### Distance to the site's neighbours and change in volume per atom of point defects in crystals that contain indium

Calculations with GFN1-xTB in tblite were carried out for 12 point defects in crystals that contain indium, and the resulting distance to the site's neighbours and change in volume per atom are collected in the table.

| crystal | crystal structure | defect | mean distance to neighbours (Å) | change in volume (%) |
|---|---|---|---|---|
| Ga3InAs4 | P-43m | Pb-doped, cell of 32 atoms | 2.762 | 2.109 |
| AlInAs2 | R3m | 25% Cd | 2.717 | 1.176 |
| Al2Ga2InAs5 | R3m | 16.7% Sn | 2.684 | 0.632 |
| AlIn4As3P2 | R3m | 25% Cd | 2.649 | 0.824 |
| Ga2In2AsP3 | R3m | Pb-doped, cell of 32 atoms | 2.634 | 1.441 |
| AlGaIn2As4 | R3m | Hg-doped, cell of 32 atoms | 2.634 | 0.917 |
| In5SbP4 | I-4m2 | 12.5% S | 2.606 | 0.695 |
| Ga3InAs2P2 | R3m | Se-doped, cell of 32 atoms | 2.594 | 2.111 |
| InAs | I-4m2 | S-doped, −3% biaxial strain in the (001) plane, cell of 32 atoms | 2.588 | 0.238 |
| GaInP2 | P-4m2 | Sn-doped, cell of 32 atoms | 2.567 | -0.057 |
| Al2GaIn2P5 | Cm | Mg-doped, cell of 30 atoms | 2.496 | -0.530 |
| AlInAsP | P3m1 | Si-doped, cell of 36 atoms | 2.338 | 0.095 |

The largest distance to the site's neighbours in the table is found for Pb-doped Ga3InAs4 (2.762 Å), and the smallest distance to the site's neighbours for Si-doped AlInAsP (2.338 Å). On the whole, distance to the site's neighbours increases along with change in volume per atom: where the change in volume per atom is larger, the distance to the site's neighbours is usually larger too.

Exceptions exist, such as Se-doped Ga3InAs2P2 compared with Al2Ga2InAs5 with 16.7% Sn. The change in volume per atom of Se-doped Ga3InAs2P2 (2.111 %) is larger than that of Al2Ga2InAs5 with 16.7% Sn (0.632 %), but its distance to the site's neighbours (2.594 Å) is smaller than 2.684 Å. The 7 crystals that contain phosphorus have a mean distance to the site's neighbours of 2.555 Å. For the remaining crystals it is 2.677 Å.